For 11 point defects in crystals that contain yttrium, the density of states near the Fermi level and distance to the site's neighbours were computed with the unnamed plane-wave code using r2SCAN. The values are collected in the table below.

```json
[
  {"crystal": "YB4", "crystal structure": "P4/mbm", "defect": "P-doped, cell of 40 atoms", "DOS within 0.4 eV of the Fermi level (states/eV per atom)": 0.124, "mean distance to neighbours (Å)": 1.89},
  {"crystal": "YZrHf2", "crystal structure": "Pmm2", "defect": "25% W", "DOS within 0.4 eV of the Fermi level (states/eV per atom)": 1.092, "mean distance to neighbours (Å)": 3.19},
  {"crystal": "Y5Si3", "crystal structure": "P6_3/mcm", "defect": "Al-doped, cell of 32 atoms", "DOS within 0.4 eV of the Fermi level (states/eV per atom)": 0.581, "mean distance to neighbours (Å)": 3.23},
  {"crystal": "YZrN2", "crystal structure": "R-3m", "defect": "Ti-doped, cell of 28 atoms", "DOS within 0.4 eV of the Fermi level (states/eV per atom)": 0.241, "mean distance to neighbours (Å)": 2.26},
  {"crystal": "Y2ZnPt", "crystal structure": "P4/mmm", "defect": "Al-doped, cell of 32 atoms", "DOS within 0.4 eV of the Fermi level (states/eV per atom)": 0.532, "mean distance to neighbours (Å)": 3.28},
  {"crystal": "YTaC2", "crystal structure": "R-3m", "defect": "Nb-doped, cell of 28 atoms", "DOS within 0.4 eV of the Fermi level (states/eV per atom)": 0.165, "mean distance to neighbours (Å)": 2.27},
  {"crystal": "LaY", "crystal structure": "P3m1", "defect": "4.17% K", "DOS within 0.4 eV of the Fermi level (states/eV per atom)": 1.438, "mean distance to neighbours (Å)": 3.85},
  {"crystal": "Y2Ga8Co", "crystal structure": "P4/mmm", "defect": "12.5% In", "DOS within 0.4 eV of the Fermi level (states/eV per atom)": 0.333, "mean distance to neighbours (Å)": 3.04},
  {"crystal": "YRu2Si2", "crystal structure": "I4/mmm", "defect": "Ca-doped, cell of 25 atoms", "DOS within 0.4 eV of the Fermi level (states/eV per atom)": 0.444, "mean distance to neighbours (Å)": 3.23},
  {"crystal": "YRh2Ge2", "crystal structure": "I4/mmm", "defect": "25% Si", "DOS within 0.4 eV of the Fermi level (states/eV per atom)": 0.446, "mean distance to neighbours (Å)": 2.39},
  {"crystal": "YSc4N5", "crystal structure": "I4/mmm", "defect": "Cd-doped, cell of 50 atoms", "DOS within 0.4 eV of the Fermi level (states/eV per atom)": 0.111, "mean distance to neighbours (Å)": 2.39}
]
```

Broadly speaking, density of states near the Fermi level and distance to the site's neighbours move together: the crystals whose density of states near the Fermi level is higher mostly show a larger distance to the site's neighbours. Counter to this trend, the density of states near the Fermi level of Ti-doped YZrN2 (0.241 states/eV per atom) is higher than that of Cd-doped YSc4N5 (0.111 states/eV per atom), and yet the distance to the site's neighbours of Ti-doped YZrN2 (2.26 Å) is smaller than that of Cd-doped YSc4N5 (2.39 Å). Another departure concerns YZrHf2 with 25% W, whose density of states near the Fermi level of 1.092 states/eV per atom is higher than the 0.532 states/eV per atom of Al-doped Y2ZnPt. Even so, the distance to the site's neighbours of YZrHf2 with 25% W (3.19 Å) is smaller than that of Al-doped Y2ZnPt (3.28 Å). The crystals Ca-doped YRu2Si2 and YRh2Ge2 with 25% Si have nearly the same density of states near the Fermi level (0.444 states/eV per atom and 0.446 states/eV per atom), yet they differ clearly in distance to the site's neighbours, with 3.23 Å and 2.39 Å. No crystal in the table exceeds LaY with 4.17% K in distance to the site's neighbours (3.85 Å), and none falls below P-doped YB4 (1.89 Å).